The table lists the density and elastic constant C11 of 8 crystals that contain palladium, all calculated with PET-OMat-S in UPET.

| crystal | structure | density (g/cm³) | C11 (GPa) |
|---|---|---|---|
| Co3PdSi4 | R3 | 7.022 | 311 |
| Mn2CoPdSb2 | R3m | 7.888 | 155 |
| PdO | P4_2/mmc | 7.906 | 213 |
| AlGaNiPd | P4mm | 8.053 | 177 |
| ScTaPd2Ge2 | R3m | 8.615 | 201 |
| Cu3Pd | Cu3Au type | 9.659 | 195 |
| AuPd2Ge | Heusler | 12.316 | 137 |
| Fe2Pd3Pt3 | P4mm | 14.267 | 233 |

Here the elastic constant C11 gives no clear guide to the density. Co3PdSi4 has the highest elastic constant C11 in the table, 311 GPa, and AuPd2Ge has the lowest elastic constant C11, 137 GPa.